The following table gives 10 crystals that contain sulfur together with their minimum direct gap, mean nearest-neighbour distance and density, as obtained from PBEsol calculations run in VASP 6.6.1.

```
crystal	structure	minimum direct gap (eV)	mean nearest-neighbour distance (Å)	density (g/cm³)
Si3SO8	C2	4.65	1.603	2.462
TiGe2S2O4	P1	2.37	1.859	3.360
InPSe2S2	C2	1.86	2.186	3.977
CaMgW2S8	I-4	0.48	2.294	4.271
Hg4SiS6	Cc	0.39	2.340	6.662
Zn3Se2S	Cmc2_1	1.56	2.362	5.016
Mg6ZnS7	R-3m	2.22	2.573	3.015
Ba2TaBiS6	Fm-3m	1.05	2.667	5.467
InTlS2	R-3m	1.02	2.769	6.791
Cs2HgS	Heusler	1.87	3.584	5.837
```

The density runs against the minimum direct gap here. In most pairs of crystals, the one with the larger minimum direct gap has the lower density. Cs2HgS and CaMgW2S8 are an example that does not fit. Although the minimum direct gap of Cs2HgS is larger (1.87 eV, versus 0.48 eV for CaMgW2S8), its density is higher (5.837 g/cm³, versus 4.271 g/cm³). At one end of the range is InTlS2, whose density is highest in the table at 6.791 g/cm³, and at the other end is Si3SO8, whose density is lowest, at 2.462 g/cm³. The minimum direct gap of InPSe2S2, 1.86 eV, is close to the 1.87 eV of Cs2HgS, but the two crystals are clearly apart in density, with 3.977 g/cm³ and 5.837 g/cm³.